For 7 crystals that contain iodine, the effective electron mass and effective hole mass were obtained from r2SCAN calculations in Quantum ESPRESSO 7.5 and are collected in the following table. The crystal structures had been relaxed beforehand with PBE.

| crystal | electron mass (mₑ) | hole mass (mₑ) |
|---|---|---|
| Na3IO (Pm-3m) | 0.30 | 1.526 |
| Na3I2Cl (P-3m1) | 0.35 | 0.931 |
| RbKIBr (P4/mmm) | 0.37 | 1.381 |
| KIO3 (R3m) | 0.46 | 0.751 |
| Sr2H3I (P-3m1) | 0.57 | 0.372 |
| Li4AgI5 (I4/mmm) | 0.76 | 0.493 |
| LiAgI2O6 (P3) | 1.14 | 1.833 |

Among the crystals considered, LiAgI2O6 has the largest effective electron mass, at 1.14 mₑ, while the smallest effective electron mass, 0.30 mₑ, is obtained for Na3IO. Within this set, the effective hole mass and the effective electron mass appear to be unrelated.